Here we look at 10 sheets that contain iodine. For each one, the table gives the layer spacing and net spin moment per atom as calculated with rev-vdW-DF2 using VASP 6.6.1.

```
crystal                   form  layer spacing (Å)  net moment per atom (μB)
CoI2O8                2 layers              6.966                      0.05
CoI2        parallel, I over I              6.919                      0.33
NiPbI4                2 layers              6.561                      0.33
Na2ReI6               2 layers              6.480                      0.33
NiICl                 2 layers              6.090                      0.65
NiI2                  3 layers              6.539                      0.66
MnBi2P2I2             2 layers             13.688                      0.71
FeCuI4                2 layers              6.630                      0.76
Fe2AsI                2 layers              6.168                      1.18
FeI2       parallel, I over Fe              6.773                      1.33
```

Within this table, knowing the net spin moment per atom of a crystal does not help to predict its layer spacing in any clear way. The largest layer spacing belongs to MnBi2P2I2, at 13.688 Å. At the other end sits NiICl, whose layer spacing of 6.090 Å is the smallest in the table.